Calculations with SIESTA 5.4.2 at the optB88-vdW level furnish the mean nearest-neighbour distance, lattice parameter b and formation energy of the 7 crystals of space group Imma collected in the following table.

```
crystal   mean nearest-neighbour distance (Å)  b (Å)  formation energy (eV/atom)
ZnSnO2                                 2.0864   5.61                      −1.353
LaAlO3                                 2.0369   7.64                      −3.668
ZnGeSnO4                               2.0866   6.56                      −1.525
ZnCdSnO4                               2.0785   6.51                      −1.681
ZrSnS4                                 2.5945   7.34                      −1.161
ZnSnS2                                 2.5346   6.98                      −0.477
ZnSnSe2                                2.6710   7.35                      −0.274
```

A higher formation energy tends to accompany a larger mean nearest-neighbour distance in this table. The tendency does not hold for ZnSnO2 and ZnGeSnO4. Although the formation energy of ZnSnO2 is higher (−1.353 eV/atom as against −1.525 eV/atom), its mean nearest-neighbour distance of 2.0864 Å is smaller than the 2.0866 Å of ZnGeSnO4. The mean nearest-neighbour distance ranges from 2.0369 Å for LaAlO3 to 2.6710 Å for ZnSnSe2.